Table of bulk modulus and density for crystals that contain cobalt

For 13 crystals that contain cobalt, bulk modulus and density were computed with MACE-MPA-0, using MACE 0.3.16, and are collected below.

| crystal | structure | bulk modulus (GPa) | density (g/cm³) |
|---|---|---|---|
| Al8CoNi3 | C2/m | 106.81 | 4.114 |
| CdCo7O8 | P3m1 | 147.85 | 5.261 |
| ZnCoTe2 | P4/mmm | 59.90 | 7.470 |
| Fe5Co2Ni3 | P4/mmm | 156.46 | 8.277 |
| FeCoNi2 | Pmmm | 202.39 | 8.597 |
| Co3Ru | Cmmm | 211.82 | 9.770 |
| Co3Pd2 | C2/m | 183.72 | 9.969 |
| Fe2Co3Pt | Cmmm | 205.06 | 10.790 |
| Lu2CoIrC2 | Pmmm | 158.08 | 11.601 |
| MnCoPdPt | Pmm2 | 178.19 | 12.153 |
| Co2Ir | P3m1 | 261.82 | 13.845 |
| Co2Ir | C2/c | 238.55 | 14.078 |
| Ta3CoW2Mo3 | R3 | 261.90 | 14.373 |

The highest bulk modulus in the table belongs to Ta3CoW2Mo3 (261.90 GPa), the lowest bulk modulus to ZnCoTe2 (59.90 GPa). On the whole, density and bulk modulus rise together. Where the density is higher, the bulk modulus is mostly higher too. Compared with Co3Ru, MnCoPdPt has a higher density, 12.153 g/cm³ against 9.770 g/cm³, and nevertheless a lower bulk modulus, 178.19 GPa against 211.82 GPa. Not all of these crystals are known to be makeable, and calculations like these cannot tell. Some are paper crystals only.